Below, the table shows the formation energy and band gap of 13 crystals of space group P422, as we calculate them with r2SCAN in VASP.

```
crystal     formation energy (eV/atom)  band gap (eV)
Th8CdCu3                         -0.07           0.00
In8Cu2AgAu                       -0.07           0.00
Th8Cd3Cu                         -0.07           0.00
TaNbS8                           -0.65           0.00
TaNbSe8                          -0.58           0.00
TaNbTe8                          -0.32           0.00
ZrHfV2O8                         -3.22           0.19
KNa3In4Te8                       -0.78           1.08
K3NaIn4Te8                       -0.85           1.25
ZrHfTi2O8                        -3.58           3.38
ZrHfSn2O8                        -2.78           3.64
ZrHfSi2O8                        -3.36           3.87
ZrHfGe2O8                        -2.83           4.20
```

The band gap does not move steadily in either direction through the series ZrHfSi2O8 3.87 eV, ZrHfGe2O8 4.20 eV, ZrHfSn2O8 3.64 eV, in which one element moves down its group. The band gap and the formation energy mostly move in opposite directions: a larger band gap usually comes with a lower formation energy. ZrHfGe2O8 does not follow this trend. Its band gap is larger than that of ZrHfTi2O8 (4.20 eV against 3.38 eV), but its formation energy is higher (-2.83 eV/atom against -3.58 eV/atom). The same happens with K3NaIn4Te8 and ZrHfV2O8. K3NaIn4Te8 has the larger band gap, at 1.25 eV compared with 0.19 eV for ZrHfV2O8, but its formation energy is higher, at -0.85 eV/atom against -3.22 eV/atom. If we split the table, the 5 crystals that contain zirconium reach a mean band gap of 3.06 eV, and the rest reach 0.29 eV.

Whether all of these crystals can be made is a question these calculations do not answer, and some of them exist only on paper.